The table below gives the electron affinity and ionisation energy of 11 films that contain carbon. I calculated all values with r2SCAN in VASP 6.6.1. I took the structures from an earlier relaxation with PBE.

```
crystal          crystal structure    film  electron affinity (eV)  ionisation energy (eV)
Si2C(100)                     Imm2   9.7 Å                   4.899                    5.56
Sc2CS(11-20)                  P3m1   5.7 Å                   2.287                    3.57
Ga2CO(11-20)                  P3m1   6.7 Å                   5.186                    5.33
GePb3C2(11-20)                P3m1   8.0 Å                   4.224                    4.32
Si5Ge3C2(100)                I-4m2   3.6 Å                   4.397                    4.53
Ge3C(11-20)                    R3m   7.3 Å                   4.294                    4.42
TaSiC2(11-20)                  R3m   6.4 Å                   4.040                    4.35
Y3C2I(11-20)                 P-3m1   3.7 Å                   1.842                    1.97
Al2CS(11-20)                   R3m   6.9 Å                   3.564                    4.99
Li3LaSeC(11-20)               P3m1  10.1 Å                   1.689                    2.92
SiC3(11-20)                    R3m   8.5 Å                   4.974                    5.03
```

Among these crystals, the electron affinity reaches its maximum of 5.186 eV for Ga2CO(11-20) and its minimum of 1.689 eV for Li3LaSeC(11-20). The table shows a general trend of higher ionisation energies in crystals with larger electron affinities. Compared with Al2CS(11-20), GePb3C2(11-20) has a larger electron affinity, 4.224 eV against 3.564 eV. Its ionisation energy, however, is lower: 4.32 eV for GePb3C2(11-20) and 4.99 eV for Al2CS(11-20). Of the crystals in the table, 4 contain silicon. Their mean electron affinity is 4.578 eV, compared with 3.298 eV for the remaining ones.